### Computed formation energy, density and lattice parameter a across crystals with the half-Heusler structure

For 9 crystals with the half-Heusler structure we calculated the formation energy, density and lattice parameter a with TM in VASP 6.6.1, and the results are in the table below.

<table>
<tr><th>crystal</th><th>formation energy (eV/atom)</th><th>density (g/cm³)</th><th>a (Å)</th></tr>
<tr><td>MgInSb</td><td>0.1475</td><td>5.103</td><td>6.9765</td></tr>
<tr><td>MgAgSb</td><td>-0.1822</td><td>6.257</td><td>6.4599</td></tr>
<tr><td>MgAuSb</td><td>-0.3507</td><td>8.560</td><td>6.4327</td></tr>
<tr><td>LiMgSb</td><td>-0.3723</td><td>4.126</td><td>6.2686</td></tr>
<tr><td>LiTlC</td><td>0.7572</td><td>8.811</td><td>5.5218</td></tr>
<tr><td>CoPtSi</td><td>-0.5228</td><td>11.586</td><td>5.4482</td></tr>
<tr><td>LiInC</td><td>0.3683</td><td>5.796</td><td>5.3518</td></tr>
<tr><td>LiGaC</td><td>0.0714</td><td>4.914</td><td>4.9306</td></tr>
<tr><td>LiAlC</td><td>-0.1496</td><td>2.638</td><td>4.8720</td></tr>
</table>

In terms of formation energy, CoPtSi sits at the low end with -0.5228 eV/atom and LiTlC at the high end with 0.7572 eV/atom. Sorting by lattice parameter a does not bring the formation energy into any recognisable order. Averaged over the 4 crystals that contain carbon, the formation energy is 0.2618 eV/atom. For the rest it is -0.2561 eV/atom. LiTlC and CoPtSi have nearly the same lattice parameter a (5.5218 Å and 5.4482 Å), but clearly different formation energies (0.7572 eV/atom and -0.5228 eV/atom).